For this exercise we take 10 sheets that contain selenium and tabulate their energy above the bulk, layer spacing and mean nearest-neighbour distance. Every value was calculated with PBE+D3(BJ), using VASP.

```
crystal	form	energy above the bulk (J/m²)	layer spacing (Å)	mean nearest-neighbour distance (Å)
Bi3Se4	2 layers	0.404	12.47	2.906
HfSn3Se8	2 layers	0.377	6.07	2.706
TiSn3Se8	2 layers	0.384	5.98	2.625
ScNbSe4	2 layers	0.557	5.98	2.598
ZrHfSe2S2	3 layers	0.438	5.92	2.583
Hf2TaSe4S2	2 layers	0.488	6.05	2.570
ZnSnSe2	2 layers	0.395	7.88	2.566
ZrHf2SeS5	2 layers	0.419	5.85	2.550
Ta2Se3S	2 layers	0.579	6.25	2.527
Pt3Se5S	3 layers	0.684	4.88	2.472
```

Crystals with a larger mean nearest-neighbour distance tend, on the whole, to have a lower energy above the bulk. This does not hold for every pair. Although the mean nearest-neighbour distance of ScNbSe4 (2.598 Å) is larger than that of ZnSnSe2 (2.566 Å), the energy above the bulk of ScNbSe4 is higher: 0.557 J/m² against 0.395 J/m². No crystal in the table exceeds the mean nearest-neighbour distance of Bi3Se4, which is 2.906 Å, and none falls below that of Pt3Se5S, which is 2.472 Å.